**Films that contain rhodium compared by work function and density of states near the Fermi level**

Listed here are 12 films that contain rhodium with their work function and density of states near the Fermi level, all calculated at the r2SCAN+rVV10 level using VASP. Before the calculations, the structures were relaxed using r2SCAN.

```
crystal        crystal structure    film  work function (eV)  DOS within 0.2 eV of the Fermi level (states/eV per atom)
BaRh2As2(101)             I4/mmm  11.5 Å                4.12                                                      0.471
LaRhGe3(100)                I4mm   8.8 Å                4.17                                                      0.453
RhO2(110)                 rutile   9.5 Å                6.68                                                      0.763
Al2RhIr(110)              P4/mmm   8.4 Å                5.09                                                      0.407
LiRh2As(110)             Heusler   8.3 Å                4.12                                                      0.516
RhPb2(101)                I4/mcm  11.0 Å                4.10                                                      0.590
RhB(10-10)             NiAs type   5.8 Å                4.48                                                      0.198
RhW(100)                    Pmma  13.2 Å                4.90                                                      0.710
Al2NiRh(110)              P4/mmm   8.3 Å                4.90                                                      0.436
RhPb(10-10)               P6/mmm  16.4 Å                4.13                                                      0.495
RhRu(001)                   C2/m  16.5 Å                5.09                                                      1.216
NbRh(110)                 P4/mmm  10.0 Å                4.45                                                      0.935
```

The values give no clear sign that work function and density of states near the Fermi level are connected in this set. RhB(10-10) and NbRh(110) are close in work function, 4.48 eV against 4.45 eV, but not in density of states near the Fermi level, 0.198 states/eV per atom against 0.935 states/eV per atom. At the top end, RhO2(110) reaches a work function of 6.68 eV, and at the bottom end RhPb2(101) has 4.10 eV.